Table of density and mean nearest-neighbour distance for crystals that contain germanium

For 11 crystals that contain germanium, we calculated the density and mean nearest-neighbour distance with r2SCAN in the unnamed plane-wave code, and the results are gathered in the table below. We should keep in mind that the mean atomic mass comes from the formula alone, not from the calculations.

| crystal | mean atomic mass (u) | density (g/cm³) | mean nearest-neighbour distance (Å) |
|---|---|---|---|
| TaGe2 (P6_222) | 108.7 | 11.26 | 2.66 |
| GeSn (P-6m2) | 95.7 | 5.47 | 2.63 |
| PdGe (Pnma) | 89.5 | 9.21 | 2.49 |
| BaGe5 (P6/mmm) | 83.4 | 6.04 | 2.76 |
| Ge6Te3SeS2 (Pmmm) | 80.1 | 5.59 | 2.86 |
| NiPdGe2 (Pmn2_1) | 77.6 | 8.71 | 2.41 |
| SiGe (P6_3mc) | 50.4 | 3.93 | 2.40 |
| Si4Ge3C (P-43m) | 42.8 | 3.94 | 2.15 |
| Si3Ge (R3m) | 39.2 | 3.14 | 2.37 |
| SiGe3C4 (Cm) | 36.8 | 5.31 | 1.93 |
| Si2GeC (P-4m2) | 35.2 | 3.88 | 2.07 |

Crystals with a higher mean atomic mass mostly have a larger mean nearest-neighbour distance as well, although this is a tendency rather than a strict rule. Not every pair follows this. Although GeSn has a higher mean atomic mass than Ge6Te3SeS2 (95.7 u against 80.1 u), its mean nearest-neighbour distance is smaller (2.63 Å against 2.86 Å). Among these crystals, Ge6Te3SeS2 has the largest mean nearest-neighbour distance, at 2.86 Å, and SiGe3C4 the smallest mean nearest-neighbour distance, at 1.93 Å.